Results for sheets that contain zirconium, work function and layer spacing

Below, the work function and layer spacing of 10 sheets that contain zirconium are shown. These values were obtained from PBE+D3(BJ) calculations in GPAW.

```
crystal         form  work function (eV)  layer spacing (Å)
ZrTe5       3 layers                 4.4              7.163
Zr3TaTe8    2 layers                 4.7              6.567
ZrTiAs2Br2  2 layers                 4.9              6.189
ZrTiTe4     2 layers                 4.9              6.504
ZrHfTe2Se2  2 layers                 4.9              6.452
ZrHfSe6     2 layers                 5.2              9.244
ZrHfTaS6    2 layers                 5.3              5.776
ZrHfTiSe6   2 layers                 5.3              6.018
ZrMo2S6     2 layers                 6.0              5.861
ZrMoS4      2 layers                 6.2              5.949
```

When the crystals are compared, a larger work function is usually matched by a smaller layer spacing. Against this tendency, the layer spacing of ZrHfSe6 (9.244 Å) is larger than that of Zr3TaTe8 (6.567 Å), although ZrHfSe6 has a larger work function (5.2 eV against 4.7 eV). At the top of the range in layer spacing stands ZrHfSe6, with 9.244 Å. At the bottom stands ZrHfTaS6, with 5.776 Å.